The following table holds 12 crystals of space group R-3m together with their density, formation energy and volume per atom, all calculated by me with SevenNet-0 in SevenNet 0.13.0.

| crystal | density (g/cm³) | formation energy (eV/atom) | volume per atom (Å³) |
|---|---|---|---|
| GaAl3N4 | 4.990 | -0.9917 | 8.60 |
| CoNi | 9.073 | -0.0051 | 10.76 |
| TiNbC2 | 6.318 | -0.7511 | 10.83 |
| ZrVC2 | 6.270 | -0.5860 | 11.00 |
| Zr3NbC4 | 6.776 | -0.7971 | 12.70 |
| NiPd | 10.199 | 0.0674 | 13.44 |
| Nb7Ni6 | 8.700 | -0.2043 | 14.72 |
| YFe3 | 6.951 | -0.1405 | 15.32 |
| Co3Sn2S2 | 7.181 | -0.3739 | 15.80 |
| Ba2Pt3O8 | 7.870 | -1.2516 | 16.04 |
| Mg8As4BrCl3 | 3.202 | -0.9865 | 22.05 |
| CaZrSb2 | 5.447 | -0.8511 | 28.56 |

I find the largest volume per atom for CaZrSb2 (28.56 Å³) and the smallest for GaAl3N4 (8.60 Å³). Sorting the crystals by volume per atom does not bring their formation energy into any recognisable order. Although Co3Sn2S2 and Ba2Pt3O8 have nearly equal volumes per atom, 15.80 Å³ and 16.04 Å³, their formation energies of -0.3739 eV/atom and -1.2516 eV/atom are clearly different.